### Crystals of space group Aem2, maximum zone-centre phonon frequency without LO shift, minimum optical phonon frequency and volume per atom

Values for maximum zone-centre phonon frequency without LO shift, minimum optical phonon frequency and volume per atom of 7 crystals of space group Aem2 come from MACE-MPA-0 calculations run in MACE 0.3.16.

| crystal | max. phonon at Γ, no LO shift (cm⁻¹) | min. optical phonon at Γ (cm⁻¹) | volume per atom (Å³) |
|---|---|---|---|
| LaMgAlO4 | 753.6 | −91 | 13.61 |
| LaYMgO4 | 635.8 | −137 | 13.42 |
| LaYCuO4 | 612.8 | −134 | 13.33 |
| InCuO | 603.9 | −41 | 17.36 |
| LaMgScO4 | 597.9 | −189 | 13.12 |
| TiZnCu2Te4 | 245.3 | 34 | 28.55 |
| ZnCu2PbTe4 | 170.1 | 25 | 30.80 |

The minimum optical phonon frequency and the volume per atom tend to move together: higher minimum optical phonon frequency, larger volume per atom. LaYCuO4 and LaYMgO4 go against this: LaYCuO4 has the higher minimum optical phonon frequency (−134 cm⁻¹ vs −137 cm⁻¹), yet its volume per atom is smaller (13.33 Å³ vs 13.42 Å³). The volume per atom averages 13.37 Å³ over the 4 crystals that contain lanthanum and 25.57 Å³ over the rest.

Where the table lists a negative frequency, read it as imaginary. The structure is then not stable in this form.